## Calculated mean nearest-neighbour distance and basal-plane lattice thermal conductivity at 300 K for crystals of two elements

We calculated the mean nearest-neighbour distance and basal-plane lattice thermal conductivity at 300 K of 7 crystals of two elements with PET-OMAD-S, using UPET 0.3.1. The table collects the results. The mean atomic mass is read off the formula. It is not an output of the calculations.

| crystal | mean nearest-neighbour distance (Å) | mean atomic mass (u) | basal-plane lattice thermal conductivity at 300 K (W/(m K)) |
|---|---|---|---|
| InP (P4_2/mnm) | 2.5261 | 73 | 19 |
| CdS (wurtzite) | 2.5224 | 72 | 14 |
| GaAs (wurtzite) | 2.4498 | 72 | 28 |
| GaCl3 (R-3c) | 2.3827 | 44 | 2 |
| SiS2 (I-42d) | 2.1410 | 31 | 8 |
| SnO2 (I4_1/amd) | 2.0624 | 50 | 19 |
| ZnF2 (rutile) | 2.0272 | 34 | 6 |

Crystals with a higher basal-plane lattice thermal conductivity at 300 K mostly have a higher mean atomic mass too. Compare SiS2 and GaCl3. The basal-plane lattice thermal conductivity at 300 K of SiS2 is higher, 8 W/(m K) against 2 W/(m K), but its mean atomic mass is lower: 31 u against 44 u. The basal-plane lattice thermal conductivity at 300 K ranges from 2 W/(m K) for GaCl3 up to 28 W/(m K) for GaAs.